Computed values of mean nearest-neighbour distance and refractive index for crystals of space group I4/mmm

The mean nearest-neighbour distance and refractive index of 11 crystals of space group I4/mmm were calculated with PBE by means of VASP. The values are reported in the table below.

| crystal | mean nearest-neighbour distance (Å) | long-wavelength refractive index |
|---|---|---|
| Na4BrCl3 | 2.85 | 1.603 |
| Cs2Ca2BrCl5 | 2.97 | 1.658 |
| BaO2 | 1.90 | 1.878 |
| Na2HgO2 | 2.15 | 1.901 |
| Ba2HfO4 | 2.27 | 2.088 |
| NaAgO | 2.18 | 2.112 |
| Ba2ZrO4 | 2.28 | 2.118 |
| Ba2SrHf4SnO12 | 2.25 | 2.265 |
| Ba2TiO4 | 2.23 | 2.278 |
| Y2TeO2 | 2.49 | 2.723 |
| Ca4P2O | 2.54 | 2.739 |

When the entries are compared, no systematic connection is found between the refractive index and the mean nearest-neighbour distance.